The table below lists the minimum direct gap and electron affinity of 13 films with (100) faces, all calculated with PBEsol in VASP. Before these calculations, the structures had been relaxed with a different method, PBE.

| crystal | crystal structure | film | minimum direct gap (eV) | electron affinity (eV) |
|---|---|---|---|---|
| LaVO4(100) | I4_1/amd | 7.5 Å | 3.29 | 3.93 |
| KLaTi2O6(100) | I-42m | 11.1 Å | 2.32 | 3.70 |
| Al4N3F3(100) | C2 | 16.4 Å | 1.64 | 3.23 |
| ZrHfO4(100) | I-4m2 | 8.0 Å | 4.23 | 2.90 |
| LiP5(100) | Pna2_1 | 5.3 Å | 0.73 | 3.93 |
| Lu2Si3N4O3(100) | P-42_1m | 3.8 Å | 2.50 | 2.88 |
| HfO2(100) | P4_2/nmc | 12.6 Å | 3.58 | 2.01 |
| BiF3(100) | Pnma | 9.8 Å | 4.44 | 3.32 |
| ZrGeO4(100) | Cmmm | 13.2 Å | 1.02 | 6.70 |
| Al2O3(100) | C2/m | 17.4 Å | 4.32 | 2.77 |
| KClO3(100) | Pnma | 20.7 Å | 5.35 | 1.20 |
| Na3HF2(100) | C2/m | 10.0 Å | 3.65 | 0.90 |
| In3SbP2(100) | I-4m2 | 8.8 Å | 0.59 | 4.14 |

Of all the entries, In3SbP2(100) has the smallest minimum direct gap (0.59 eV), while KClO3(100) has the largest (5.35 eV). On the whole, minimum direct gap and electron affinity move in opposite directions here. Where the minimum direct gap is larger, the electron affinity is usually smaller. For BiF3(100) and HfO2(100), the minimum direct gap is 4.44 eV and 3.58 eV, and the electron affinity is 3.32 eV and 2.01 eV. Here the crystal with the larger minimum direct gap has the larger electron affinity, against the tendency.